Calculated Poisson's ratio, shear modulus, formation energy and Debye temperature of crystals of space group P2/m

We calculate the Poisson's ratio, shear modulus, formation energy and Debye temperature of 10 crystals of space group P2/m with MACE-MPA-0, using MACE 0.3.16, and collect the results in the table below.

```
crystal,Poisson's ratio,shear modulus (GPa),formation energy (eV/atom),elastic Debye temperature (K)
YSc2InN4,0.2165,121.39,-1.325,649.8
K6BrCl5,0.2671,9.03,-2.028,216.7
Zr2HfN3,0.2880,127.61,-1.771,537.8
ZrHf3O8,0.2937,98.16,-3.653,493.3
In2NiCu,0.2974,38.93,-0.100,278.7
Zr3GeO8,0.3087,83.70,-3.011,572.2
BaSrBi4O12,0.3173,25.99,-1.528,255.2
GaInAg2O4,0.3379,40.94,-1.254,337.9
Fe2CoPt,0.3606,58.46,-0.053,318.6
LiAu2Pt,0.3660,33.65,-0.280,197.3
```

As a rule, where the Debye temperature is higher, the shear modulus is higher too. The tendency does not hold for YSc2InN4 and Zr2HfN3. With 649.8 K against 537.8 K, YSc2InN4 has the higher Debye temperature, yet its shear modulus (121.39 GPa) is lower than that of Zr2HfN3 (127.61 GPa). The table places YSc2InN4 at one end of the Debye temperature range, with 649.8 K, and LiAu2Pt at the other, with 197.3 K.